We calculated the maximum shift of a host atom and outward shift of the neighbours of 12 molybdenum vacancies with rev-vdW-DF2, using VASP 6.6.1. The results are collected in the table.

| crystal | crystal structure | defect | max. shift of a host atom (Å) | mean outward shift of neighbours (Å) |
|---|---|---|---|---|
| TaMoS4 | P-6m2 | Mo vacancy, cell of 23 atoms | 0.060 | 0.04 |
| MoSeS | P-6m2 | Mo vacancy (next to 6 S), cell of 23 atoms | 0.051 | 0.02 |
| MoS2 | R3m | Mo vacancy, −1% biaxial strain in the (0001) plane, cell of 35 atoms | 0.040 | −0.01 |
| Mo4Te5Se3 | Pm | Mo vacancy (site 2 of 4), cell of 23 atoms | 0.340 | −0.05 |
| MoSe2 | P6_3/mmc | Mo vacancy, cell of 23 atoms | 0.056 | −0.06 |
| Mo2Se3S | Imm2 | Mo vacancy (next to 2 S and 4 Se), cell of 23 atoms | 0.159 | −0.06 |
| MoTe2 | P6_3/mmc | Mo vacancy, +1% biaxial strain in the (0001) plane, cell of 23 atoms | 0.074 | −0.06 |
| VMoTe4 | P-6m2 | Mo vacancy, cell of 23 atoms | 0.084 | −0.07 |
| WMoTe2S2 | P-6m2 | Mo vacancy, cell of 23 atoms | 0.087 | −0.08 |
| Mo2TeS3 | Pmn2_1 | Mo vacancy (next to 3 S and 3 Te), cell of 23 atoms | 0.366 | −0.09 |
| MoTeSe | P-6m2 | Mo vacancy (next to 6 Te), cell of 23 atoms | 0.102 | −0.10 |
| WMoO6 | Pm | Mo vacancy, cell of 31 atoms | 1.494 | −0.30 |

If one sorts the crystals by outward shift of the neighbours, the maximum shift of a host atom mostly moves the other way: a larger outward shift of the neighbours tends to come with a smaller maximum shift of a host atom. Compare the Mo vacancy in Mo4Te5Se3 with the Mo vacancy in VMoTe4. The outward shift of the neighbours of the Mo vacancy in Mo4Te5Se3 is larger (−0.05 Å against −0.07 Å), while its maximum shift of a host atom is larger (0.340 Å against 0.084 Å), contrary to the tendency. The outward shift of the neighbours ranges from −0.30 Å for the Mo vacancy in WMoO6 to 0.04 Å for the Mo vacancy in TaMoS4.